## Crystals of space group P3m1 that contain sulfur, calculated lattice parameter a, density and formation energy

For 13 crystals of space group P3m1 that contain sulfur, lattice parameter a, density and formation energy were calculated with LDA, using SIESTA 5.4.2. Mean atomic masses come from the formulas, not from the calculations.

```
crystal     a (Å)  mean atomic mass (u)  density (g/cm³)  formation energy (eV/atom)
ReSeS        3.12                  99.1             9.47                     -0.3626
Nb2Mo2Se7S   3.32                  80.2             6.67                     -0.8327
NbWTe2SeS    3.43                 107.2             8.13                     -0.5524
Mo2Sn2Se7S   3.47                  84.5             6.51                     -0.3256
NbPt3Se7S    3.65                 105.3             8.69                     -0.4921
Pt4Te5SeS2   3.66                 130.1             9.79                      0.0039
Zr2Te2SeS    3.72                  91.4             5.89                     -1.1201
Sn4Se5S3     3.76                  80.5             5.87                     -0.2603
GaIn3Se3S    3.89                  85.4             5.36                     -0.5438
MgCdS2       4.04                  50.2             3.62                     -1.1286
In4TeSe2S    4.04                  97.1             5.61                     -0.4706
Zn5HgTe3S3   4.09                  83.9             5.73                     -0.4085
Cd3TeS2      4.19                  88.2             5.55                     -0.5348
```

Crystals with a higher density mostly have a smaller lattice parameter a. An exception: Pt4Te5SeS2 has a higher density than Nb2Mo2Se7S (9.79 g/cm³ against 6.67 g/cm³), while its lattice parameter a is larger (3.66 Å against 3.32 Å). Zn5HgTe3S3 and GaIn3Se3S likewise go against the tendency. The density of Zn5HgTe3S3 is higher (5.73 g/cm³ against 5.36 g/cm³), and still its lattice parameter a is larger (4.09 Å against 3.89 Å). Of all crystals here, Cd3TeS2 has the largest lattice parameter a and ReSeS the smallest. The 10 crystals that contain selenium have a mean lattice parameter a of 3.61 Å, the others one of 4.11 Å.